# Calculated values of mean nearest-neighbour distance and density for crystals that contain niobium

For 10 crystals that contain niobium, the table gives the mean nearest-neighbour distance and density as we calculate them with r2SCAN, using VASP 6.6.1.

| crystal | mean nearest-neighbour distance (Å) | density (g/cm³) |
|---|---|---|
| HfNbIr6 (Fm-3m) | 2.773 | 19.61 |
| TiNbMo4 (P2/m) | 2.707 | 9.06 |
| Nb2AsP (Pc) | 2.565 | 7.23 |
| Nb4FeSi (P4/mcc) | 2.564 | 7.89 |
| NbAlWC (P6_3mc) | 2.300 | 9.49 |
| Hf4TaNb2C7 (Cm) | 2.258 | 11.66 |
| KNbO3 (cubic perovskite) | 2.164 | 4.68 |
| Li2NbBiO6 (P4/m) | 2.070 | 5.68 |
| KNbO3 (R3m) | 2.067 | 4.59 |
| ZrNbO4 (Pmmn) | 2.051 | 6.28 |

In most cases, a larger mean nearest-neighbour distance goes with a higher density. Nb2AsP and Hf4TaNb2C7 go against this tendency. The mean nearest-neighbour distance of Nb2AsP is larger (2.565 Å against 2.258 Å), yet its density is lower (7.23 g/cm³ against 11.66 g/cm³). HfNbIr6 has the highest density in the table, 19.61 g/cm³, and KNbO3 (R3m) has the lowest density, 4.59 g/cm³. The results say nothing about whether all of these crystals can be made. Some of them exist only on paper.